Density of states near the Fermi level, Fermi velocity and maximum atomic spin moment for a set of crystals of three elements

We calculated the density of states near the Fermi level, Fermi velocity and maximum atomic spin moment of 8 crystals of three elements with LAK in VASP 6.6.1 and give the results in the table. Before these calculations, the structures had been relaxed with PBE.

```
crystal            DOS within 0.2 eV of the Fermi level (states/eV per atom)  mean Fermi velocity (×10⁵ m/s)  max. spin moment of an atom (μB)
Co2NiPd (P-6m2)                                                          1.0                             3.4                               2.1
CoNi2Pd (F-43m)                                                          0.8                             3.7                               2.2
Fe2BiP (P-6m2)                                                           0.7                             4.0                               2.6
MnCo2Ge (Heusler)                                                        0.4                             5.1                               3.3
ZnCuO2 (P-4m2)                                                           0.4                             2.4                               0.6
CoBC (P-6m2)                                                             0.4                             3.0                               1.9
MnCuTe2 (R-3m)                                                           0.3                             8.1                               4.2
MnRh2Ge (Heusler)                                                        0.3                             6.5                               3.9
```

Sorted by maximum atomic spin moment, the crystals stand in exactly the same order as sorted by Fermi velocity, without exception.